Here are 6 crystals of space group Imm2 together with their volume per atom, minimum optical phonon frequency and Young's modulus. These values are calculated, not measured: the method is rev-vdW-DF2, and the program is CP2K. Note the difference in kind here: the mean atomic mass comes from the formula alone, not from the calculations.

```
crystal     volume per atom (Å³)  min. optical phonon at Γ (cm⁻¹)  Young's modulus (GPa)  mean atomic mass (u)
CsRbPdIBr5                33.979                               28                  18.52                  94.6
W3MoTe8                   26.542                               19                  69.05                 139.0
WMo3Te8                   26.521                               22                  67.03                 124.4
Al3SbAs2                  25.597                               74                  90.21                  58.8
TaNbP2                    15.939                              157                 288.22                  84.0
B3AsP2                    12.432                              221                 336.03                  28.2
```

The highest Young's modulus in the table belongs to B3AsP2 (336.03 GPa). The lowest belongs to CsRbPdIBr5 (18.52 GPa). Now compare Young's modulus with volume per atom. On the whole, the crystals with a higher Young's modulus are the ones whose volume per atom is smaller. Compare W3MoTe8 and WMo3Te8. W3MoTe8 has the higher Young's modulus, 69.05 GPa against 67.03 GPa. But its volume per atom, 26.542 Å³, is larger than the 26.521 Å³ of WMo3Te8.